This table holds calculated values of the elastic constant C44 and lattice parameter a for 19 crystals of space group P-4m2 that contain carbon. The calculations were done in MACE at the MACE-MPA-0 level.

| crystal | C44 (GPa) | a (Å) |
|---|---|---|
| MoSiC2 | 58.04 | 3.101 |
| WSiC2 | 74.27 | 3.130 |
| TiSi3C4 | 119.22 | 3.149 |
| VWC2 | 19.03 | 3.188 |
| TaSiC2 | 23.43 | 3.190 |
| NbSiC2 | 36.78 | 3.216 |
| WGeC2 | 77.74 | 3.232 |
| Al2CO | 113.81 | 3.248 |
| Al2CS | 64.02 | 3.462 |
| NbSnC2 | 33.99 | 3.516 |
| ZrSnC2 | 30.57 | 3.619 |
| Mg2Co3Ni3C2 | 57.70 | 3.787 |
| Mg2Co3Cu3C2 | 44.23 | 3.816 |
| Cr3Ga2Fe3C2 | 68.67 | 3.820 |
| GeSn2C | 34.03 | 3.878 |
| Mg2Co3Pd3C2 | 38.13 | 3.950 |
| Ga2Fe3Mo3C2 | 77.85 | 3.953 |
| GePb2C | 23.17 | 4.044 |
| Nb3Ga2Fe3C2 | 55.72 | 4.062 |

We find no clear connection between the lattice parameter a and the elastic constant C44 in these crystals. NbSiC2 and WGeC2 have nearly the same lattice parameter a (3.216 Å and 3.232 Å), yet their values of elastic constant C44 differ clearly: 36.78 GPa against 77.74 GPa. Among these crystals, TiSi3C4 has the highest elastic constant C44, at 119.22 GPa, and VWC2 the lowest elastic constant C44, at 19.03 GPa.